Net spin moments per atom of crystals that contain nickel

The 15 crystals that contain nickel in the table below were treated with PBE in VASP, and their calculated net spin moments per atom are listed. Mean atomic masses were computed from the chemical formulae and do not depend on the calculations.

```
crystal	net moment per atom (μB)	mean atomic mass (u)
Hf2Mn3Ni (P6_3/mmc)	0.000	96.7
Ni2Hg3Sb3 (Pn-3m)	0.000	135.6
Nb6Ni16Ge7 (Fm-3m)	0.000	69.1
Zr2NiAs2 (P6_3/mmc)	0.000	78.2
NbVNi (Amm2)	0.000	67.5
Nb3Ni4C7 (Cmcm)	0.000	42.7
Ta2Ni3Ge (P6_3/mmc)	0.003	101.8
Ta4NiAs (P4/mcc)	0.017	142.9
TiAl4Ni15 (P4/mmm)	0.132	51.8
TiCoNi2 (Amm2)	0.206	56.0
Hf9Mn8Ni3 (I4/m)	0.354	111.1
AlNi12Pt3 (P4/mmm)	0.447	82.3
CoNi5CuPt (I2_12_12_1)	0.633	76.4
ZrHf2Fe6Ni3 (R-3m)	0.970	79.9
Fe5Co2Ni3 (P4/mmm)	1.800	57.3
```

Crystals that contain cobalt, of which there are 3, show a mean net spin moment per atom of 0.880 μB, against 0.160 μB for the rest of the table. The net spin moment per atom gives no useful indication of the mean atomic mass for the crystals listed here.